# Fermi velocities across a set of crystals that contain tungsten

Using r2SCAN in GPAW, Fermi velocities were calculated for 9 crystals that contain tungsten, and the table gives the results. The mean atomic mass needs no calculation of the crystal, since the formula fixes it.

| crystal | mean atomic mass (u) | mean Fermi velocity (×10⁵ m/s) |
|---|---|---|
| W3Mo (R-3m) | 161.9 | 8.1 |
| TaW (Cmme) | 182.4 | 6.0 |
| WMoN2 (Imm2) | 77.0 | 6.0 |
| AlCuRuW (Pmmm) | 93.9 | 5.5 |
| Nb2W (I4/mmm) | 123.2 | 5.3 |
| NiW (P4/mmm) | 121.3 | 4.3 |
| RuW (Imma) | 142.5 | 3.4 |
| HfWN2 (P-6m2) | 97.6 | 2.9 |
| HfWC (P3m1) | 124.8 | 2.3 |

The Fermi velocity is highest for W3Mo (8.1 ×10⁵ m/s) and lowest for HfWC (2.3 ×10⁵ m/s). In this table the Fermi velocity and the mean atomic mass show no clear relation.